### Calculated density and volume per atom of crystals that contain barium

Below are calculated density and volume per atom for 6 crystals that contain barium. The values come from PBE calculations run in VASP 6.6.1. The mean atomic mass is not a result of the calculations. It follows from the formula.

| crystal | mean atomic mass (u) | density (g/cm³) | volume per atom (Å³) |
|---|---|---|---|
| BaAg2As2 (I4/mmm) | 100.58 | 6.927 | 24.1 |
| RbBa (WC type) | 111.40 | 2.470 | 74.9 |
| BaMo (Cmcm) | 116.64 | 5.889 | 32.9 |
| Ba2O (antifluorite) | 96.89 | 5.815 | 27.7 |
| Ba4Er (P-62m) | 143.32 | 3.058 | 77.8 |
| Ba3Ta (P4/mmm) | 148.24 | 6.084 | 40.5 |

A larger volume per atom mostly goes with a lower density. The trend does not hold for Ba3Ta compared with Ba2O. With a volume per atom of 40.5 Å³ against 27.7 Å³, Ba3Ta still has the higher density, 6.084 g/cm³ against 5.815 g/cm³. Why is Ba3Ta denser than Ba2O with more volume per atom? Its atoms are heavier on average, 148.24 u against 96.89 u. In the table, BaAg2As2 has the smallest volume per atom, 24.1 Å³, and Ba4Er the largest, 77.8 Å³.